### The surface energy and mean nearest-neighbour distance of some films that contain mercury

This table covers 7 films that contain mercury. For each one it gives the surface energy and mean nearest-neighbour distance. We calculated these with PET-OMat-S+D3(BJ), using UPET.

| crystal | crystal structure | film | surface energy (J/m²) | mean nearest-neighbour distance (Å) |
|---|---|---|---|---|
| Hg3Te2Se(100) | I-4m2 | 9.0 Å | 0.258 | 2.709 |
| HgCdTe2(100) | Pmn2_1 | 4.6 Å | 0.263 | 2.773 |
| HgTe(110) | zinc blende | 11.5 Å | 0.272 | 2.804 |
| Zn2Hg3Te4Se(010) | Cm | 4.5 Å | 0.284 | 2.595 |
| Cd5HgTe3Se3(010) | Cm | 13.4 Å | 0.365 | 2.673 |
| ZnHgO2(11-20) | P3m1 | 5.0 Å | 0.611 | 1.938 |
| Hg2P3Cl(001) | C2/c | 7.5 Å | 0.817 | 2.389 |

The surface energy is highest for Hg2P3Cl(001), at 0.817 J/m². It is lowest for Hg3Te2Se(100), at 0.258 J/m². The mean nearest-neighbour distance and the surface energy tend to move in opposite directions. A crystal with a larger mean nearest-neighbour distance usually has a lower surface energy.

Compare HgTe(110) with Hg3Te2Se(100). The mean nearest-neighbour distance is larger for HgTe(110) (2.804 Å) than for Hg3Te2Se(100) (2.709 Å). But the surface energy of HgTe(110) (0.272 J/m²) is higher than that of Hg3Te2Se(100) (0.258 J/m²). Taking only the 3 crystals that contain selenium, the mean surface energy is 0.302 J/m². Taking all the others, it is 0.491 J/m².